The following table gathers 7 crystals of two elements, together with their minimum direct gap and effective electron mass as calculated at the GLLB-SC level in GPAW. All calculations start from structures that were relaxed with r2SCAN in a previous step.

```
crystal           minimum direct gap (eV)  electron mass (mₑ)
Cu2S (Pn-3m)                          3.9               0.298
RbI (rock salt)                       7.3               0.381
TiO2 (P4_2/nmc)                       4.6               1.053
Rb3Sb (P6_3/mmc)                      2.0               0.249
BN (zinc blende)                     11.3               0.390
RbI (CsCl type)                       6.7               0.328
K3Sb (Fm-3m)                          2.8               0.221
```

- As a rule, though not without exceptions, the crystals whose minimum direct gap is larger are also those whose effective electron mass is larger.
- Not every pair follows the trend. Compare RbI (rock salt) and TiO2: the minimum direct gap is 7.3 eV for RbI (rock salt) and 4.6 eV for TiO2, while the effective electron mass is 0.381 mₑ and 1.053 mₑ, so here the effective electron mass is smaller for the crystal whose minimum direct gap is larger.
- The minimum direct gap ranges from 2.0 eV for Rb3Sb up to 11.3 eV for BN.